**Survey of maximum atomic spin moment, work function and density of states near the Fermi level across films with (111) faces**

The table below gives the maximum atomic spin moment, work function and density of states near the Fermi level of 6 films with (111) faces, calculated with RPBE in SIESTA 5.4.2. The geometries used here are not relaxed with the same method as the properties. They come from an earlier relaxation with PBE.

```
crystal,crystal structure,film,max. spin moment of an atom (μB),work function (eV),DOS within 0.2 eV of the Fermi level (states/eV per atom)
MnBe3B2(111),–,"11 Å, Mn at the surface",3.1,3.1,0.51
TaNi2Cu3(111),–,"13 Å, Ta at the surface",0.7,3.2,0.83
VNi2Cu3(111),–,"13 Å, V at the surface",2.2,3.5,0.72
InNi3(111),Cu3Au type,6.5 Å,0.4,4.3,1.18
MnPt3(111),Cu3Au type,11.3 Å,4.3,4.9,0.88
Ni2Cu3Pt(111),–,"13 Å, Pt at the surface",0.7,5.1,1.01
```

In terms of work function, Ni2Cu3Pt(111) (5.1 eV) and MnBe3B2(111) (3.1 eV) mark the two ends of the range. As a rule, though not without exceptions, the crystals with a higher density of states near the Fermi level are also those with a larger work function. TaNi2Cu3(111) and VNi2Cu3(111) illustrate an exception: the density of states near the Fermi level of TaNi2Cu3(111) (0.83 states/eV per atom) is higher than that of VNi2Cu3(111) (0.72 states/eV per atom), but the work function of TaNi2Cu3(111) (3.2 eV) is smaller than that of VNi2Cu3(111) (3.5 eV).